### Calculated bulk modulus and lattice parameter a of crystals with the Heusler structure

What follows is a table of 10 crystals with the Heusler structure together with their bulk modulus and lattice parameter a, each value calculated with MACE-MPA-0 in MACE.

```
crystal  bulk modulus (GPa)   a (Å)
Ca2LiGa                  25  7.4799
LiMg2Hg                  39  6.7761
ZrCo2Sn                 154  6.2631
MnRu2Sn                 206  6.2503
TiZn2Pt                 140  6.1759
TiAlRu2                 199  6.1093
V2MnSi                  177  5.7665
AlFeCo2                 218  5.7201
MnAlFe2                 177  5.7097
TiFe2C                  429  5.3233
```

Of the crystals in the table, TiFe2C has the highest bulk modulus, at 429 GPa, and Ca2LiGa the lowest bulk modulus, at 25 GPa. Comparing the columns shows that a lower bulk modulus mostly accompanies a larger lattice parameter a, even if the pattern has exceptions.

The tendency does not hold for MnRu2Sn and V2MnSi. Here the crystal with the larger lattice parameter a is MnRu2Sn (6.2503 Å against 5.7665 Å), but the bulk modulus of MnRu2Sn (206 GPa) is higher than that of V2MnSi (177 GPa). A mean bulk modulus of 275 GPa is found for the 3 crystals that contain iron, and one of 134 GPa for the remaining crystals.